## Point defects in crystals that contain cobalt: density of states near the Fermi level and distance to the site's neighbours

Each row of the table is one of 10 point defects in crystals that contain cobalt, and the columns give the density of states near the Fermi level and distance to the site's neighbours. These numbers were not measured but calculated, with r2SCAN+rVV10 in the unnamed code.

| crystal | crystal structure | defect | DOS within 0.4 eV of the Fermi level (states/eV per atom) | mean distance to neighbours (Å) |
|---|---|---|---|---|
| CoSi2 | fluorite | Ir-doped, cell of 24 atoms | 0.3 | 2.42 |
| TiCo2 | cubic Laves | Pt-doped, cell of 24 atoms | 1.3 | 2.43 |
| Co3Si | P6_3/mmc | As-doped, cell of 24 atoms | 1.1 | 2.45 |
| Al4CoNi3 | P4/mmm | Fe-doped, cell of 64 atoms | 0.4 | 2.46 |
| CoNiGe2 | Pmc2_1 | 12.5% Li | 0.3 | 2.58 |
| TiCoSi | P-62m | Ni-doped, cell of 27 atoms | 0.6 | 2.62 |
| CoCuSn4 | P4/mmm | Fe-doped, cell of 24 atoms | 0.4 | 2.65 |
| TaAlCoRu | P4mm | Au-doped, cell of 32 atoms | 0.6 | 2.87 |
| Zr6In2Co | P-62m | 16.7% Mg | 1.1 | 3.12 |
| CoSn2 | I4/mcm | 25% Sb | 0.5 | 3.13 |

In this table, the density of states near the Fermi level and the distance to the site's neighbours do not seem to be related in any clear way.